Calculations with PBE in VASP 6.6.1 were carried out for 7 point defects in crystals that contain tungsten, and the resulting change in volume per atom and distance to the site's neighbours are tabulated below.

```
crystal  crystal structure                                          defect  change in volume (%)  mean distance to neighbours (Å)
VWN2                  Pmm2                                          25% Sn                   3.6                           2.2893
W5Mo2               I4/mmm                                          25% Nb                   0.9                           2.7711
ReWO6               P4/mmm                       N-doped, cell of 32 atoms                   0.4                           1.8311
NbWCN                 P3m1                                          25% Ta                   0.1                           2.2378
TiWO5               Pmn2_1                                           10% N                  -0.4                           1.8819
W3Mo                  R-3m  20% Cr, +1% biaxial strain in the (0001) plane                  -0.6                           2.7399
W2B                 I4/mcm   25% Re, −2% biaxial strain in the (001) plane                  -1.2                           2.7452
```

The largest change in volume per atom in the table is found for VWN2 with 25% Sn, at 3.6 %, and the smallest change in volume per atom for W2B with 25% Re, at -1.2 %. If the crystals are sorted by change in volume per atom, the values of distance to the site's neighbours show no recognisable trend.